The table lists the formation energy, Fermi velocity and volume per atom of 7 crystals that contain hafnium, calculated with LDA in Quantum ESPRESSO.

```
crystal  structure  formation energy (eV/atom)  mean Fermi velocity (×10⁵ m/s)  volume per atom (Å³)
HfWB2         Amm2                      −0.725                             5.0                 11.03
ZrHfN2       P-6m2                      −2.154                             6.4                 11.35
HfN       wurtzite                      −1.624                             4.4                 14.11
HfVSi2        Pmmm                      −0.385                             3.9                 14.30
HfTaSi2     P4/mmm                      −0.333                             4.8                 17.11
Hf2Au       I4/mmm                      −0.468                             5.1                 19.23
La2ScHf       Pmm2                       0.218                             2.0                 26.32
```

As a tendency, the formation energy decreases as the Fermi velocity increases, so crystals with a higher Fermi velocity mostly show a lower formation energy. An exception is Hf2Au, whose Fermi velocity of 5.1 ×10⁵ m/s is higher than that of HfN (4.4 ×10⁵ m/s), while its formation energy, −0.468 eV/atom, is higher than that of HfN, −1.624 eV/atom. The Fermi velocity ranges from 2.0 ×10⁵ m/s for La2ScHf to 6.4 ×10⁵ m/s for ZrHfN2.